Calculations with PET-OMat-S in UPET provide the formation energy, bulk modulus and Young's modulus of the 14 crystals that contain indium gathered in the table below. The mean atomic mass is listed alongside the calculated values, although it follows simply from the composition given by the formula.

```
crystal             mean atomic mass (u)  formation energy (eV/atom)  bulk modulus (GPa)  Young's modulus (GPa)
Ga3InN4 (P4/mmm)                    47.5                      0.0933               179.7                  272.6
YSc3In2N6 (Pmm2)                    44.8                     −1.1506               172.9                  261.1
YSc2Ga2InN6 (Cm)                    43.1                     −0.8453               151.4                  194.7
InB2AsP2 (I-4m2)                    45.6                      0.0333               104.0                  160.9
Al2Ga2In3P7 (R3m)                   53.9                     −0.3687                68.7                   96.1
AlInAs2 (P3m1)                      72.9                     −0.3254                55.2                   77.5
Al2In4As5P (P1)                     76.6                     −0.3171                55.6                   77.4
AlIn2As3 (I-4m2)                    80.2                     −0.3012                53.8                   73.9
In2TlP3 (I-4m2)                     87.8                     −0.0833                53.7                   70.8
AlIn4SbAs4 (P1)                     90.8                     −0.2402                48.4                   66.6
AlGa2In3Sb6 (P31m)                 103.5                     −0.1051                39.8                   54.2
GaInSb2 (P3m1)                     107.0                     −0.1044                39.2                   53.4
InCuSe2 (C2/m)                      84.1                     −0.2712                55.6                   52.8
AlIn4SbAs5P (Cm)                    84.5                     −0.1450                45.3                   40.6
```

Among these crystals the bulk modulus is highest for Ga3InN4, at 179.7 GPa, and lowest for GaInSb2, at 39.2 GPa. The bulk modulus broadly moves against the mean atomic mass, so that crystals whose mean atomic mass is higher tend to have a bulk modulus that is lower. A departure from this tendency is seen for Ga3InN4 and YSc2Ga2InN6. Of the two, Ga3InN4 has the higher mean atomic mass, 47.5 u compared with 43.1 u, whereas its bulk modulus, 179.7 GPa, is higher than the 151.4 GPa of YSc2Ga2InN6.